## Computed volume per atom and elastic constant C11 of crystals of space group R3

What follows is a table of 10 crystals of space group R3 with their volume per atom and elastic constant C11. None of the values is measured. All were calculated at the PBEsol level using Quantum ESPRESSO 7.5.

| crystal | volume per atom (Å³) | C11 (GPa) |
|---|---|---|
| B6PN5 | 6.799 | 754.19 |
| ScAl3O6 | 9.245 | 411.42 |
| Li2TaSbO6 | 10.434 | 257.71 |
| Co4Si3Ge | 10.877 | 380.97 |
| Co3PtSi4 | 11.433 | 353.58 |
| Hf3Si3N8 | 11.545 | 254.51 |
| Y3AlO6 | 12.484 | 295.31 |
| NaHgAs3O6 | 18.762 | 40.14 |
| LiHgAs3O6 | 19.005 | 40.37 |
| KHgAs3O6 | 19.332 | 38.56 |

On the whole, crystals with a higher elastic constant C11 have a smaller volume per atom, though there are exceptions. One exception is Co3PtSi4 compared with Li2TaSbO6. Although the elastic constant C11 of Co3PtSi4 is higher, at 353.58 GPa against 257.71 GPa, its volume per atom of 11.433 Å³ is larger than the 10.434 Å³ of Li2TaSbO6.